Calculated density, volume per atom and formation energy of crystals that contain ruthenium

What follows is a table of 7 crystals that contain ruthenium. The density, volume per atom and formation energy given for each were calculated in MACE with MACE-MPA-0. Calculations of this kind do not show whether all of these crystals can be made, and some of them exist only on paper.

```
crystal    structure  density (g/cm³)  volume per atom (Å³)  formation energy (eV/atom)
Ca2RuPbO6     P4/mmm            5.821                13.819                      −1.660
La2GaRuO6       I4/m            7.292                12.402                      −2.510
ErNiRuSi2      I-4m2            8.091                15.728                      −0.870
CrAlRu2      Heusler            8.654                13.485                      −0.373
TiCuAgRu        P4mm            8.786                15.137                      −0.090
NbCo3Ru2        P3m1            9.836                13.276                       0.175
PtRu2          P-62m           15.438                14.242                       0.050
```

The highest formation energy in the table belongs to NbCo3Ru2 (0.175 eV/atom), the lowest to La2GaRuO6 (−2.510 eV/atom). Crystals with a higher density tend to have a higher formation energy as well, though the rule is not without exceptions. La2GaRuO6 is an exception: its density is higher than that of Ca2RuPbO6 (7.292 g/cm³ against 5.821 g/cm³), yet its formation energy is lower, −2.510 eV/atom against −1.660 eV/atom.